### Computed band gaps of crystals of space group P3m1

We calculated band gaps for 9 crystals of space group P3m1. The method was G0W0@PBE. The program was VASP 6.6.1. The results are listed below. Before these calculations, all structures had been relaxed with PBEsol. The column of mean atomic mass comes from the chemical formula alone.

| crystal | mean atomic mass (u) | band gap (eV) |
|---|---|---|
| KLiS2 | 27.5 | 3.1 |
| ScAlP2 | 33.5 | 2.6 |
| CaZn3O4 | 37.5 | 2.4 |
| AlGa5P6 | 46.8 | 2.1 |
| Al2InAs2P | 58.3 | 1.4 |
| CaMg2BiAs | 74.5 | 1.2 |
| BaAlGeH | 59.5 | 1.1 |
| AlBAs2 | 46.9 | 0.8 |
| CuAsS2 | 50.6 | 0.7 |

The mean atomic masses mostly run against the band gaps. A crystal with a larger band gap usually has a lower mean atomic mass. Compare CaMg2BiAs with CuAsS2. The band gap of CaMg2BiAs, 1.2 eV, is larger than the 0.7 eV of CuAsS2. The mean atomic mass of CaMg2BiAs, 74.5 u, is higher than the 50.6 u of CuAsS2. This goes against the tendency. Al2InAs2P and AlBAs2 likewise break the pattern. The band gap is larger for Al2InAs2P (1.4 eV) than for AlBAs2 (0.8 eV). The mean atomic mass of Al2InAs2P (58.3 u) is still higher than that of AlBAs2 (46.9 u). The band gap ranges from 0.7 eV for CuAsS2 to 3.1 eV for KLiS2.